## Calculated defect formation energy and density of states near the Fermi level of point defects in crystals that contain cobalt

Here we look at 11 point defects in crystals that contain cobalt. For each of them the table gives the defect formation energy and density of states near the Fermi level, calculated with PBE in VASP.

| crystal | crystal structure | defect | defect formation energy (eV) | DOS within 0.4 eV of the Fermi level (states/eV per atom) |
|---|---|---|---|---|
| TiNbCo4 | F-43m | H interstitial, cell of 25 atoms | 0.2 | 1.46 |
| CoNiCu | P3m1 | Co vacancy, cell of 26 atoms | 1.4 | 1.09 |
| Fe2CoNiB4 | Pm | Fe-on-Ni antisite, cell of 32 atoms | 0.0 | 0.63 |
| CoAs | Pnma | As vacancy, cell of 31 atoms | 1.7 | 0.58 |
| CoSi2 | fluorite | Co interstitial, cell of 25 atoms | 1.1 | 0.36 |
| Co4NiSi10 | C2/m | Si vacancy (site 5 of 5), cell of 29 atoms | 2.2 | 0.34 |
| Al4CoCu2Ir | Cmm2 | Al-on-Co antisite, cell of 32 atoms | 3.0 | 0.29 |
| Co3NiSi8 | Cmmm | Co vacancy (site 1 of 2), cell of 23 atoms | 2.8 | 0.29 |
| CoNi4Si10 | Immm | Ni vacancy (site 1 of 2), cell of 29 atoms | 2.4 | 0.28 |
| CoPt3Si4 | Pm | Pt vacancy (site 2 of 3), cell of 31 atoms | 2.1 | 0.26 |
| Co2NiSi6 | P-3m1 | Co vacancy, cell of 35 atoms | 2.6 | 0.24 |

Crystals with a higher defect formation energy tend to have a lower density of states near the Fermi level. The Al-on-Co antisite in Al4CoCu2Ir and the Pt vacancy in CoPt3Si4 are one example that goes against this tendency. The Al-on-Co antisite in Al4CoCu2Ir has the higher defect formation energy (3.0 eV against 2.1 eV), but its density of states near the Fermi level is higher: 0.29 states/eV per atom against 0.26 states/eV per atom. The mean density of states near the Fermi level is 0.29 states/eV per atom for the 6 crystals that contain silicon, and 0.81 states/eV per atom for those that do not. These energies describe neutral defects, where any added or removed atoms are exchanged with the pure elements.